### Change in volume per atom, density of states near the Fermi level and distance to the site's neighbours calculated for point defects in crystals that contain yttrium

This table reports the change in volume per atom, density of states near the Fermi level and distance to the site's neighbours of 14 point defects in crystals that contain yttrium, calculated with r2SCAN using VASP.

| crystal | crystal structure | defect | change in volume (%) | DOS within 0.4 eV of the Fermi level (states/eV per atom) | mean distance to neighbours (Å) |
|---|---|---|---|---|---|
| YP | rock salt | 6.25% Zr | -1.57 | 0.1 | 2.737 |
| YB2C2 | P4/mbm | Ta-doped, cell of 40 atoms | -2.59 | 0.1 | 2.641 |
| YB2 | P6/mmm | 25% C | -6.51 | 0.2 | 1.834 |
| YAl3 | Cu3Au type | 12.5% Ca | 0.30 | 0.3 | 3.001 |
| YAuSn | P6_3mc | 25% Cd | 1.28 | 0.3 | 2.989 |
| YIn3N4 | Pm-3m | 12.5% C | 1.22 | 0.3 | 2.369 |
| YAl2 | cubic Laves | Sn-doped, cell of 24 atoms | 1.35 | 0.4 | 2.881 |
| YRu2Si2 | I4/mmm | Al-doped, cell of 25 atoms | 0.98 | 0.5 | 2.463 |
| LaY3Se4 | Pm-3m | 12.5% Sr | 0.15 | 0.5 | 2.915 |
| YPt5 | P6/mmm | Sc-doped, cell of 36 atoms | -0.48 | 0.6 | 3.302 |
| YTi2Ga4 | I4/mmm | 6.25% Si | -0.57 | 0.7 | 2.774 |
| YIr2 | cubic Laves | Zr-doped, cell of 24 atoms | -0.77 | 0.7 | 3.125 |
| YOs2 | P6_3/mmc | 25% Ca | -0.25 | 0.9 | 3.153 |
| Th3Y | Cu3Au type | Hf-doped, cell of 32 atoms | -1.25 | 1.5 | 3.513 |

- Moving to entries with a higher density of states near the Fermi level, one usually finds that the distance to the site's neighbours is larger as well.
- Compared with YAl3 with 12.5% Ca, YTi2Ga4 with 6.25% Si has a higher density of states near the Fermi level (0.7 states/eV per atom vs. 0.3 states/eV per atom) and still a smaller distance to the site's neighbours (2.774 Å vs. 3.001 Å), contrary to the trend.
- Al-doped YRu2Si2 and YAuSn with 25% Cd provide a further exception: with 0.5 states/eV per atom, the density of states near the Fermi level of Al-doped YRu2Si2 is higher than the 0.3 states/eV per atom of YAuSn with 25% Cd, while the distance to the site's neighbours of Al-doped YRu2Si2, at 2.463 Å, is smaller than that of YAuSn with 25% Cd (2.989 Å).